### Crystals that contain oxygen: maximum atomic spin moment and density

Included here are 7 crystals that contain oxygen, each with its maximum atomic spin moment and density. The calculations were carried out in VASP at the SCAN level.

| crystal | max. spin moment of an atom (μB) | density (g/cm³) |
|---|---|---|
| CsVMo2O8 (P-3m1) | 1.7 | 3.75 |
| CsFeMo2O8 (P-3m1) | 4.2 | 3.77 |
| LaTiAl2O6 (P-3m1) | 0.9 | 4.86 |
| Pr2V2O7 (Fd-3m) | 1.8 | 6.21 |
| Ta2NbMoO8 (P-1) | 2.1 | 7.96 |
| SrNiWPbO6 (F-43m) | 1.7 | 8.58 |
| NiWPb2O6 (Fm-3m) | 1.7 | 10.15 |

The density of a crystal here gives little indication of its maximum atomic spin moment. At 4.2 μB, the maximum atomic spin moment of CsFeMo2O8 is the largest in the table, whereas that of LaTiAl2O6, at 0.9 μB, is the smallest. Splitting the table, the 3 crystals that contain molybdenum average 2.7 μB in maximum atomic spin moment, and the remainder 1.5 μB.